## Ionisation energy and electron affinity of selected sheets that contain antimony

Below, 13 sheets that contain antimony with their ionisation energy and electron affinity, each value calculated at the PBEsol level in VASP.

| crystal | ionisation energy (eV) | electron affinity (eV) |
|---|---|---|
| Bi2Sb4Se9 | 5.503 | 4.97 |
| BiSb3TeSe5 | 5.449 | 4.92 |
| InSbTeSe2 | 5.393 | 5.18 |
| SrSbSe3 | 5.953 | 4.65 |
| SbP | 3.999 | 3.75 |
| GeSnSb4Se8 | 5.162 | 4.90 |
| BiSbBr6 | 6.730 | 4.20 |
| BiSbCl6 | 7.128 | 4.32 |
| Sb2BrClO2 | 6.679 | 4.89 |
| ScSbTe2S | 5.014 | 4.80 |
| ScSbS3 | 6.051 | 4.36 |
| ScSbTe3 | 5.244 | 4.87 |
| BiSbI6 | 6.208 | 3.92 |

Electron affinity ranges from 3.75 eV for SbP to 5.18 eV for InSbTeSe2. I see no consistent connection between ionisation energy and electron affinity in these data. The 5 crystals that contain selenium have a mean electron affinity of 4.92 eV, the rest a mean of 4.39 eV.